**Crystals of two elements: degree of spin polarisation near the Fermi level, maximum atomic spin moment and Fermi velocity**

Shown below are 9 crystals of two elements with their degree of spin polarisation near the Fermi level, maximum atomic spin moment and Fermi velocity. All values were calculated with PBEsol using FLEUR MaX-R8.1. The crystal structures had been relaxed with PBE before these calculations.

```
crystal   structure  degree of spin polarisation (%)  max. spin moment of an atom (μB)  mean Fermi velocity (×10⁵ m/s)
CoCu       I4_1/amd                               66                             1.660                            2.88
FePt         P4/mmm                               41                             2.964                            4.98
MnPt3    Cu3Au type                               25                             3.717                            3.90
ErY         WC type                               82                             2.333                            0.48
CoCu           Cmme                               63                             1.766                            3.58
CoPd      CsCl type                               88                             2.017                            2.37
ErLu        WC type                               82                             2.347                            0.49
MnAu      CsCl type                               44                             3.977                            6.38
Fe3Co          Cmmm                               11                             2.541                            3.49
```

As a rule, a higher degree of spin polarisation near the Fermi level goes with a lower Fermi velocity, though the pattern is not strict. The trend does not hold everywhere. Compared with Fe3Co, MnAu has a higher degree of spin polarisation near the Fermi level (44 % against 11 %), but its Fermi velocity is higher (6.38 ×10⁵ m/s against 3.49 ×10⁵ m/s). Of the crystals in the table, CoPd has the highest degree of spin polarisation near the Fermi level at 88 %, and Fe3Co has the lowest, at 11 %.